The effective electron mass and mean nearest-neighbour distance of 14 crystals that contain aluminium were calculated with optB88-vdW in SIESTA and are gathered in the table that follows.

```
crystal,electron mass (mₑ),mean nearest-neighbour distance (Å)
AlInO3 (R32),0.24,1.998
AlGa2P3 (P6_3mc),0.32,2.399
AlF3 (R-3c),1.34,1.832
Al4PN3 (Cm),0.25,1.982
VAl2SbO8 (P3m1),0.96,1.747
NaLiAl2O4 (C222_1),0.45,1.869
AlGa2N3 (I-4m2),0.20,1.942
AlAg2BS4 (I-4),0.22,2.164
AlGa2N3 (P6_3mc),0.20,1.941
Al3B5N8 (Imm2),0.60,1.580
AlGa2As3 (P6_3mc),0.03,2.498
Al2GaInP4 (Pm),0.24,2.415
YAlO3 (R32),0.48,2.030
Al2O3 (R-3c),0.37,1.877
```

The largest effective electron mass in the set belongs to AlF3 (1.34 mₑ), and the smallest belongs to AlGa2As3 (0.03 mₑ). The mean nearest-neighbour distance and the effective electron mass largely move against each other, and a smaller effective electron mass is found mostly among the crystals whose mean nearest-neighbour distance is larger. Among the crystals that break the pattern are AlGa2P3 and AlGa2N3 (P6_3mc), where a larger mean nearest-neighbour distance for AlGa2P3 (2.399 Å against 1.941 Å) goes with a larger effective electron mass (0.32 mₑ against 0.20 mₑ).